We calculate the mean nearest-neighbour distance, formation energy and density of 18 crystals that contain molybdenum with LDA, using CP2K 2026.2, and collect the values in the table below. The mean atomic mass column derives from the formula of each crystal, not from the calculations. Calculations of this kind do not show whether all of these crystals can be made, and some of them exist only on paper.

```
crystal     structure  mean nearest-neighbour distance (Å)  formation energy (eV/atom)  mean atomic mass (u)  density (g/cm³)
YInMoSiS8       I-4m2                                 2.24                     -0.7653                  48.7             3.52
CaMoO4         I4_1/a                                 1.88                     -2.7681                  33.3             4.49
MoS2             R-3m                                 2.40                     -0.8400                  53.4             5.37
Mo3SeS5            Cm                                 2.40                     -1.0379                  58.6             5.62
Mo4TeSe2S5         Pm                                 2.43                     -0.8643                  69.1             6.19
MoSi2          P6_222                                 2.54                     -0.5024                  50.7             6.47
Mo4Se5S3         P3m1                                 2.45                     -0.8325                  72.9             6.50
AlMoB            Cmcm                                 2.13                     -0.5058                  44.6             6.63
MoSnSe4        P2_1/m                                 2.59                     -0.3291                  88.4             6.64
MoTeS             R3m                                 2.50                     -0.5984                  85.2             6.93
Zr2TiMoTe8       P2/m                                 2.77                     -0.6413                 112.3             7.06
Mo4Te4Se3S       P3m1                                 2.58                     -0.4511                  96.9             7.39
MoTeSe             Cm                                 2.58                     -0.4235                 100.8             7.50
Mo4Te7S            Pm                                 2.63                     -0.3030                 109.1             7.58
ZrMoN2          P-3m1                                 2.20                     -1.3051                  53.8             8.37
VMoGe4           Cmme                                 2.62                     -0.1757                  72.9             8.51
MoC          P6_3/mmc                                 2.17                     -0.0784                  54.0             8.86
MnMoH            P3m1                                 1.89                     -0.0187                  50.6             9.27
```

Ranking the crystals by density and by formation energy gives broadly similar orders, with a higher density usually meaning a higher formation energy. ZrMoN2 departs from this tendency: its density is higher than that of MoSi2 (8.37 g/cm³ against 6.47 g/cm³), yet its formation energy is lower (-1.3051 eV/atom against -0.5024 eV/atom). Of all entries, MnMoH reaches the highest formation energy (-0.0187 eV/atom), while CaMoO4 shows the lowest (-2.7681 eV/atom). The density hardly separates ZrMoN2 (8.37 g/cm³) from VMoGe4 (8.51 g/cm³), while the formation energy does: -1.3051 eV/atom against -0.1757 eV/atom.